## Crystals that contain chlorine: effective hole mass, minimum direct gap and effective electron mass

This table gives the effective hole mass, minimum direct gap and effective electron mass of 8 crystals that contain chlorine. The figures were calculated, using GLLB-SC within GPAW 26.7.0. Note for reference: the atomic positions and cells were relaxed with PBEsol before these calculations were run. The mean atomic mass is simply read off from the formula of each crystal, not obtained from the calculations.

| crystal | hole mass (mₑ) | mean atomic mass (u) | minimum direct gap (eV) | electron mass (mₑ) |
|---|---|---|---|---|
| Tl2ICl (Amm2) | 0.37 | 142.78 | 2.83 | 0.38 |
| Na4Br3Cl (Pm-3m) | 1.28 | 45.89 | 8.21 | 0.39 |
| Cu4I3Cl (Cm) | 0.51 | 83.79 | 2.19 | 0.24 |
| Sr2PCl (R-3m) | 1.00 | 60.42 | 3.36 | 0.50 |
| KCl (rock salt) | 2.00 | 37.27 | 9.97 | 0.50 |
| Sr2H2BrCl (P4mm) | 0.94 | 48.77 | 6.99 | 0.54 |
| TlCl (Cmcm) | 0.53 | 119.91 | 4.02 | 0.33 |
| Cs2CuBiCl6 (Fm-3m) | 0.50 | 75.10 | 3.39 | 0.38 |

As a general trend, a crystal with a larger minimum direct gap tends to have a lower mean atomic mass. Compare TlCl with Sr2PCl. The minimum direct gap is 4.02 eV for TlCl and 3.36 eV for Sr2PCl, so TlCl has the larger minimum direct gap, but its mean atomic mass is higher: 119.91 u against 60.42 u. For the minimum direct gap, the extremes are KCl (9.97 eV) and Cu4I3Cl (2.19 eV), the former being the largest and the latter the smallest.